## Computed surface energy, ionisation energy and band gap for films that contain tellurium

We calculate the surface energy, ionisation energy and band gap of 14 films that contain tellurium with PBEsol, using VASP 6.6.1, and collect the values in the table below.

```
crystal	crystal structure	film	surface energy (J/m²)	ionisation energy (eV)	band gap (eV)
Hg2TeSe(11-20)	R3m	11.2 Å	0.2	5.02	0.300
Cd5HgTe3Se3(010)	Cm	20.0 Å	0.3	5.25	0.521
Hg5Te4S(100)	Imm2	9.1 Å	0.2	5.02	0.674
GeSn4Te2S3(010)	R3m	8.3 Å	0.3	4.62	0.784
Pb2TeS(11-20)	R-3m	8.7 Å	0.3	4.73	1.061
Pb5Te3Se2(11-20)	R-3m	4.5 Å	0.3	4.72	1.182
MgZn2Te2Se(010)	Imm2	8.6 Å	0.4	5.38	1.491
Zn5Te3S2(11-20)	R3m	6.1 Å	0.3	5.48	1.722
Cd2HgTeS2(11-20)	P3m1	4.3 Å	0.2	5.61	1.730
Cs2Te(001)	Pnma	11.4 Å	0.2	3.02	1.730
Mg2ZnHg2Te5(010)	Cm	4.5 Å	0.2	5.44	1.932
Mg4TeS3(11-20)	P3m1	6.2 Å	0.5	5.71	2.615
Mg3Te2S(11-20)	P3m1	4.4 Å	0.3	5.80	2.656
Zn2TeSe(100)	Pmn2_1	4.1 Å	0.3	5.79	2.744
```

Ranking the crystals by band gap and by ionisation energy gives broadly similar orders, with a larger band gap usually meaning a higher ionisation energy. Cs2Te(001) departs from this tendency: its band gap is larger than that of Cd5HgTe3Se3(010) (1.730 eV against 0.521 eV), yet its ionisation energy is lower (3.02 eV against 5.25 eV). A close match in band gap (1.722 eV for Zn5Te3S2(11-20), 1.730 eV for Cs2Te(001)) comes with a clear difference in ionisation energy (5.48 eV for Zn5Te3S2(11-20), 3.02 eV for Cs2Te(001)). The band gap ranges from 0.300 eV for Hg2TeSe(11-20) to 2.744 eV for Zn2TeSe(100).